Transverse speed of sound, density and Poisson's ratio calculated for crystals of three elements

The table below lists the transverse speed of sound, density and Poisson's ratio of 12 crystals of three elements, all calculated with SevenNet-l3i5+D3(BJ) in SevenNet.

```
crystal,transverse speed of sound (km/s),density (g/cm³),Poisson's ratio
ScAlO3 (R32),5.05,3.93,0.290
Si3Sn3N8 (Imm2),4.07,6.02,0.315
Sc3SbO6 (R3),3.39,4.70,0.305
Al5GaN6 (P31m),5.45,3.78,0.264
Na3Ag2Cl5 (C2/m),1.83,3.56,0.348
ScTaO4 (I-4m2),2.86,6.02,0.373
Mg3ZnF8 (Immm),3.60,3.56,0.292
GeCO4 (F-43m),2.85,2.71,0.435
YGaO3 (R32),3.32,5.60,0.332
MgZn3F8 (Immm),2.86,4.38,0.343
Co4SiGe3 (R3),2.83,8.58,0.344
AlIn2N3 (P3m1),3.15,5.92,0.321
```

Among these crystals, Co4SiGe3 has the highest density, 8.58 g/cm³, and GeCO4 the lowest density, 2.71 g/cm³. Within this set, the density does not follow the Poisson's ratio in any obvious way.